## Computed values of band gap, bulk modulus, mean nearest-neighbour distance and shear modulus for crystals of three elements

The following table contains band gap, bulk modulus, mean nearest-neighbour distance and shear modulus for 6 crystals of three elements. The values were calculated with SIESTA at the PBE level.

| crystal | structure | band gap (eV) | bulk modulus (GPa) | mean nearest-neighbour distance (Å) | shear modulus (GPa) |
|---|---|---|---|---|---|
| MgHfO3 | R32 | 4.574 | 147.8 | 2.072 | 71.2 |
| Mg3ZnO4 | Cmmm | 3.127 | 155.7 | 2.134 | 108.7 |
| InAgO2 | R-3m | 0.149 | 107.2 | 2.143 | 23.6 |
| Al3As2P | I-4m2 | 1.532 | 71.4 | 2.451 | 42.0 |
| Sc3TlC | Pm-3m | 0.000 | 97.9 | 2.469 | 83.2 |
| TiMoSi2 | P-6m2 | 0.000 | 158.7 | 2.593 | 78.9 |

Where the band gap is larger, the mean nearest-neighbour distance is, as a rule, smaller. This tendency is not followed by Al3As2P and InAgO2. Although Al3As2P has the larger band gap (1.532 eV against 0.149 eV), its mean nearest-neighbour distance is larger (2.451 Å against 2.143 Å). A mean band gap of 2.617 eV is found for the 3 crystals that contain oxygen, compared with 0.511 eV for the remainder.